Crystals of space group Immm that contain oxygen: band gap, density and effective hole mass

This table collects the calculated band gap, density and effective hole mass of 10 crystals of space group Immm that contain oxygen. All values come from PBEsol calculations carried out in VASP.

```
crystal     band gap (eV)  density (g/cm³)  hole mass (mₑ)
Ca2Mg2CdO5          2.119            4.513           1.574
SiGeSn6O16          1.022            6.572           1.494
LuTaO4              2.991            9.114           0.951
ZrGe3O8             1.579            5.855           1.552
ZrSn3O8             1.696            6.427           1.590
NaO                 1.887            2.467           2.765
HfSi3O8             3.527            5.982           1.529
Ti2SiGeO8           1.142            4.719           1.680
Mg5Zn2O7            2.494            4.569           1.561
LuTa2AlO8           2.472            8.296           0.909
```

Where the density is higher, the effective hole mass is generally smaller. Compare ZrSn3O8 with ZrGe3O8: the density is 6.427 g/cm³ for ZrSn3O8 and 5.855 g/cm³ for ZrGe3O8, so higher for ZrSn3O8, whereas the effective hole mass of ZrSn3O8, 1.590 mₑ, is larger than that of ZrGe3O8, 1.552 mₑ. The effective hole mass ranges from 0.909 mₑ for LuTa2AlO8 to 2.765 mₑ for NaO.